# The density and mean nearest-neighbour distance of crystals of space group P-6m2 that contain tin

Using VASP 6.6.1 at the r2SCAN level, the density and mean nearest-neighbour distance were worked out for 16 crystals of space group P-6m2 that contain tin, as the table shows. The column of mean atomic masses derived from the formulas, not from the calculations.

```
crystal,mean atomic mass (u),density (g/cm³),mean nearest-neighbour distance (Å)
Al2CdSnO6,38.1,5.14,1.99
Sc2CdSnO6,41.7,5.21,2.05
Si5Sn,43.2,3.22,2.40
Ga2CdSnO6,46.7,6.08,2.02
ZnIn2SnO6,51.0,6.64,2.04
In2CdSnO6,55.7,6.67,2.08
Al3Cu12Sn,60.1,7.93,2.56
La2SnS2N2,69.8,5.65,2.51
MgMn6Ge3Sn3,71.4,7.17,2.65
KSn2AsBr2,85.2,4.54,3.10
CuAg2Sn,99.5,9.14,2.78
InAg9Sn2,110.3,9.48,2.91
InAgSn2,115.0,7.34,2.89
InAuSn2,137.3,8.78,2.91
InAg3Au3Sn,143.5,12.73,2.92
InAu9Sn2,177.1,14.13,2.78
```

Crystals with a larger mean nearest-neighbour distance mostly had a higher mean atomic mass as well. Not every pair followed this tendency. KSn2AsBr2 had the larger mean nearest-neighbour distance (3.10 Å against 2.78 Å for InAu9Sn2), yet its mean atomic mass was lower: 85.2 u against 177.1 u. The series Al2CdSnO6 1.99 Å, Ga2CdSnO6 2.02 Å, In2CdSnO6 2.08 Å replaced one element by the next one down its group, and the mean nearest-neighbour distance rose with each step. At one end of the range was KSn2AsBr2, with a mean nearest-neighbour distance of 3.10 Å. At the other was Al2CdSnO6, with 1.99 Å.